The transverse speed of sound, bulk modulus, minimum optical phonon frequency and volume per atom of crystals of space group Pmm2 from calculation

Below are the transverse speed of sound, bulk modulus, minimum optical phonon frequency and volume per atom of 9 crystals of space group Pmm2. They were calculated, not measured. The method was PET-OMat-S, and the program was UPET.

```
crystal    transverse speed of sound (km/s)  bulk modulus (GPa)  min. optical phonon at Γ (cm⁻¹)  volume per atom (Å³)
Ti3Al3Ru2                             3.000                 143                             53.6                15.085
CoRhRu2                               3.375                 232                            120.0                13.127
Zr2HfVN4                              3.730                 234                             97.6                11.345
Ti3Zn                                 2.060                 101                             76.0                16.468
Co3Ni2Pd3                             2.663                 156                             59.7                12.651
CuAuPtRu                              1.880                 182                             74.1                14.945
Mg2InAu                               1.395                  54                             42.8                20.983
GaInAsP                               2.640                  59                             68.7                25.065
AlBSbAs                               3.012                  75                             97.0                21.281
```

In most pairs of crystals, the one with the higher transverse speed of sound also has the higher minimum optical phonon frequency. Ti3Al3Ru2 and Ti3Zn go against this tendency. Ti3Al3Ru2 has the higher transverse speed of sound, 3.000 km/s against 2.060 km/s. Yet its minimum optical phonon frequency is lower, 53.6 cm⁻¹ against 76.0 cm⁻¹. The transverse speed of sound is almost equal for Ti3Al3Ru2 and AlBSbAs, at 3.000 km/s and 3.012 km/s. The minimum optical phonon frequency is not. It is 53.6 cm⁻¹ for Ti3Al3Ru2 and 97.0 cm⁻¹ for AlBSbAs.